Calculated values of substitution energy, change in volume per atom and distance to the site's neighbours for 12 germanium-doped crystals are collected in the table. The calculations used PET-OMat-S in UPET.

\begin{tabular}{lrrrrr}
\hline
crystal & crystal structure & defect & substitution energy (eV) & change in volume (\%) & mean distance to neighbours (Å) \\
\hline
Al5InSb6 & Pm & Ge-doped, cell of 24 atoms & 0.610 & -1.733 & 2.52 \\
CdSiP2 & I-42d & Ge-doped, cell of 40 atoms & 1.453 & -0.004 & 2.58 \\
AlSb & zinc blende & Ge-doped, cell of 54 atoms & 0.810 & 0.133 & 2.73 \\
Al7As5P2 & R3m & Ge-doped, cell of 42 atoms & 1.786 & 0.309 & 2.46 \\
Al2GaInN4 & Pm & Ge-doped, cell of 32 atoms & 3.059 & 0.478 & 1.93 \\
GaInO3 & R3c & Ge-doped, cell of 40 atoms & 1.206 & 0.501 & 1.98 \\
AlGaO3 & Cm & Ge-doped, cell of 30 atoms & 4.736 & 0.508 & 1.97 \\
B3PN2 & P3m1 & Ge-doped, cell of 24 atoms & 2.211 & 0.530 & 2.00 \\
Cr3Si & Pm-3n & Ge-doped, cell of 32 atoms & 0.893 & 0.575 & 2.55 \\
NiSi2 & fluorite & Ge-doped, cell of 24 atoms & 0.411 & 1.128 & 2.40 \\
Li3BS3 & Pnma & Ge-doped, cell of 28 atoms & 1.284 & 2.115 & 2.28 \\
BPO4 & I-4 & Ge-doped, cell of 30 atoms & 4.420 & 9.643 & 1.89 \\
\hline
\end{tabular}

Crystals with a larger distance to the site's neighbours mostly have a lower substitution energy, though not without exceptions. Ge-doped CdSiP2 runs against this: its distance to the site's neighbours is larger than that of Ge-doped NiSi2 (2.58 Å against 2.40 Å), yet its substitution energy, 1.453 eV, is higher than the 0.411 eV of Ge-doped NiSi2. With a distance to the site's neighbours of 1.97 Å and 2.00 Å, Ge-doped AlGaO3 and Ge-doped B3PN2 are close, but their substitution energy differs clearly, 4.736 eV against 2.211 eV. Here every defect is neutral, and atoms are taken from or added to the pure elements.